Films that contain tellurium compared by ionisation energy, electron affinity and minimum direct gap

GPAW 26.7.0 calculations at the rSCAN level gave the ionisation energy, electron affinity and minimum direct gap of the 7 films that contain tellurium listed here. Crystal structures come from a prior relaxation with PBE.

```
crystal           crystal structure    film  ionisation energy (eV)  electron affinity (eV)  minimum direct gap (eV)
BeTe(11-20)                wurtzite  14.0 Å                    5.57                   3.082                      2.7
ZnTe(110)               zinc blende  13.1 Å                    5.52                   3.518                      2.0
ZnCd3Te2Se2(010)                 Cm   6.6 Å                    5.75                   3.915                      1.8
Cd2TeS(11-20)                   R3m   6.7 Å                    5.84                   4.036                      1.8
GaCuTe2(11-20)                 R-3m   4.0 Å                    5.42                   3.932                      1.7
Ge2TeS(010)                      Cm   4.0 Å                    5.27                   4.046                      1.4
Te5Se(100)                       P2  17.4 Å                    5.23                   4.747                      0.7
```

Electron affinity and minimum direct gap mostly move in opposite directions here. Compare Cd2TeS(11-20) and GaCuTe2(11-20): the electron affinity is 4.036 eV against 3.932 eV, the minimum direct gap 1.8 eV against 1.7 eV, so Cd2TeS(11-20) combines a larger electron affinity with a minimum direct gap that is larger. The largest minimum direct gap belongs to BeTe(11-20), the smallest to Te5Se(100).